For 8 crystals of space group P3m1, I computed the formation energy, density and volume per atom with VASP at the r2SCAN level, and the results are collected in the following table.

```
crystal	formation energy (eV/atom)	density (g/cm³)	volume per atom (Å³)
ZrHf4NbN6	-1.8644	11.85	11.469
Zn5CuO6	-1.4634	5.70	11.819
Al2CuAg	-0.0016	6.21	15.067
Ga2SbN	-0.1016	6.04	18.920
InAg4Au2Sn	0.0522	11.46	19.181
GaB2Sb3	0.2952	5.91	21.389
Nb2Ge3Pb4C3	0.6622	7.86	22.321
SnPb2C	0.7609	8.70	26.024
```

I find no clear connection between the density and the formation energy of these crystals. The density ranges from 5.70 g/cm³ for Zn5CuO6 to 11.85 g/cm³ for ZrHf4NbN6.